### Table: density of states near the Fermi level and outward shift of the neighbours of point defects in crystals that contain selenium

This table covers 11 point defects in crystals that contain selenium. It shows density of states near the Fermi level and outward shift of the neighbours. These were computed with rVV10, using the unnamed plane-wave code.

| crystal | crystal structure | defect | DOS within 0.4 eV of the Fermi level (states/eV per atom) | mean outward shift of neighbours (Å) |
|---|---|---|---|---|
| Zr3TiTe7Se | P3m1 | Ti-on-Te antisite (site 6 of 7), cell of 36 atoms | 0.7 | -0.08 |
| Ta2Sn3Se10 | C2/m | Se-on-Sn antisite (site 2 of 2), cell of 30 atoms | 0.3 | -0.03 |
| NbWSe4 | P-6m2 | Nb vacancy, cell of 23 atoms | 0.3 | 0.02 |
| TiMoSe2S2 | P3m1 | Se-on-S antisite (next to 3 Mo), cell of 24 atoms | 0.3 | 0.03 |
| Zr2TiSe4S2 | P3m1 | Se vacancy (site 4 of 4), cell of 35 atoms | 0.4 | 0.03 |
| TaSn2Se4S2 | P3m1 | Ta vacancy, cell of 35 atoms | 0.3 | 0.05 |
| NbWSe3S | Pmm2 | W vacancy (next to 2 S and 4 Se), cell of 23 atoms | 0.5 | 0.05 |
| TaW3Te4Se4 | P3m1 | Te-on-Se antisite (site 1 of 4), cell of 36 atoms | 0.3 | 0.11 |
| Pt5Te2Se8 | P-3m1 | Se-on-Pt antisite (site 2 of 3), cell of 45 atoms | 0.3 | 0.15 |
| P8TeSe3 | P3m1 | Se-on-P antisite (site 3 of 8), cell of 48 atoms | 0.3 | 0.34 |
| TiPt2SnSe8 | P3m1 | Se vacancy (site 1 of 8), cell of 35 atoms | 0.4 | 0.39 |

The outward shift of the neighbours ranges from -0.08 Å for the Ti-on-Te antisite in Zr3TiTe7Se to 0.39 Å for the Se vacancy in TiPt2SnSe8. Knowing the density of states near the Fermi level of a crystal here does not help to guess its outward shift of the neighbours.